This table gives calculated mean nearest-neighbour distance and density of states near the Fermi level for 11 crystals of two elements. The calculations used PBEsol and were run in the unnamed plane-wave code.

```
crystal,structure,mean nearest-neighbour distance (Å),DOS within 0.2 eV of the Fermi level (states/eV per atom)
TaB,rock salt,2.28,0.184
MgAg3,Cu3Au type,2.88,0.279
Nb3B2,P4/mbm,2.22,0.284
In2Ag,CdI2 type,2.87,0.311
CrAu7,Fm-3m,2.87,0.317
YGa3,Cu3Au type,2.98,0.397
TiRh3,Cu3Au type,2.69,0.868
RhIr,R-3m,2.69,1.123
LuN2,fluorite,2.29,1.224
Nb8Cr,I4/mmm,2.75,1.363
Ni7Pd,Fm-3m,2.50,1.602
```

The largest mean nearest-neighbour distance belongs to YGa3 (2.98 Å), the smallest to Nb3B2 (2.22 Å). No clear relation between the mean nearest-neighbour distance and the density of states near the Fermi level is apparent in this table. TaB and LuN2 have nearly the same mean nearest-neighbour distance (2.28 Å and 2.29 Å), but their density of states near the Fermi level differs clearly: 0.184 states/eV per atom against 1.224 states/eV per atom.